The table below lists shear modulus, minimum optical phonon frequency and transverse speed of sound for 16 crystals that contain tellurium, calculated with PET-OMat-S in UPET.

```
crystal            shear modulus (GPa)  min. optical phonon at Γ (cm⁻¹)  transverse speed of sound (km/s)
Cu2GeTeS2 (Imm2)                  30.2                             65.3                              2.44
CuPTe2 (R-3m)                     29.6                            -44.0                              2.12
Cr2Te3 (R-3)                      26.4                             77.4                              2.03
Mg2TeSe (P-6m2)                   23.4                            101.2                              2.29
SmTe (NiAs type)                  23.1                             94.5                              1.78
GeSn4Te5 (R-3m)                   21.7                            -52.9                              1.87
Mg3Te2Se (C222)                   16.5                             34.8                              2.03
ZnCd3Te2Se2 (Cm)                  16.1                             30.6                              1.72
Cd5TeSe4 (I-4m2)                  15.2                             30.9                              1.68
Cd4Te2SeS (R3m)                   14.5                             24.7                              1.65
CrPtTe2 (P-3m1)                   14.2                             45.7                              1.22
Mg2ZnCdTe4 (P3m1)                 13.9                             25.1                              1.75
Cd5Te4Se (R3m)                    13.5                             20.9                              1.57
Cd6HgTe7 (R3m)                    12.7                             14.6                              1.49
Mn2HgTe3 (I-4m2)                  12.2                             29.4                              1.46
GaCuTeS (Pm)                       7.1                             40.3                              1.26
```

In most pairs of crystals, the one with the higher shear modulus also has the higher transverse speed of sound. The tendency does not hold for CrPtTe2 and Cd6HgTe7. With shear modulus values of 14.2 GPa and 12.7 GPa, the transverse speed of sound of CrPtTe2 is lower: 1.22 km/s against 1.49 km/s. Averaged over the 6 crystals that contain cadmium, shear modulus is 14.3 GPa. Over the other crystals it is 20.4 GPa. Read negative frequencies in the table as imaginary modes. A structure with an imaginary mode is not stable in the form listed.